**Table of density of states near the Fermi level and Fermi velocity for crystals of two elements**

For 12 crystals of two elements, we worked out the density of states near the Fermi level and Fermi velocity. The method was PW91, and the program was GPAW 26.7.0. The table shows the values. Before these calculations, the structures had been relaxed with a different method, PBE. The column with the mean atomic mass needs no calculation. The formula is enough to find it.

\begin{tabular}{lrrrr}
\hline
crystal & structure & DOS within 0.2 eV of the Fermi level (states/eV per atom) & mean atomic mass (u) & mean Fermi velocity (×10⁵ m/s) \\
\hline
Ba2N & R-3m & 0.62 & 96 & 2.805 \\
ZrNi & Cmcm & 0.70 & 75 & 3.080 \\
AuPt2 & CdI2 type & 1.20 & 196 & 3.972 \\
SiSn & R-3m & 0.21 & 73 & 4.363 \\
TaAg & Cmmm & 0.69 & 144 & 5.585 \\
ReMo & R-3m & 0.92 & 141 & 6.333 \\
NaIn & Fd-3m & 0.26 & 69 & 7.334 \\
PdBi & R-3m & 0.46 & 158 & 8.979 \\
In2Cu & CdI2 type & 0.35 & 98 & 11.049 \\
LiAl3 & I4/mmm & 0.33 & 22 & 11.086 \\
SiGe & NiAs type & 0.37 & 50 & 11.153 \\
ZnCd & WC type & 0.32 & 89 & 11.975 \\
\hline
\end{tabular}

There is a trend in the table. Crystals with a higher density of states near the Fermi level tend to have a higher mean atomic mass. Compare ZrNi with PdBi. The density of states near the Fermi level is higher for ZrNi (0.70 states/eV per atom) than for PdBi (0.46 states/eV per atom). But the mean atomic mass of ZrNi (75 u) is lower than that of PdBi (158 u). AuPt2 has the highest density of states near the Fermi level in the table, at 1.20 states/eV per atom. SiSn has the lowest density of states near the Fermi level, at 0.21 states/eV per atom.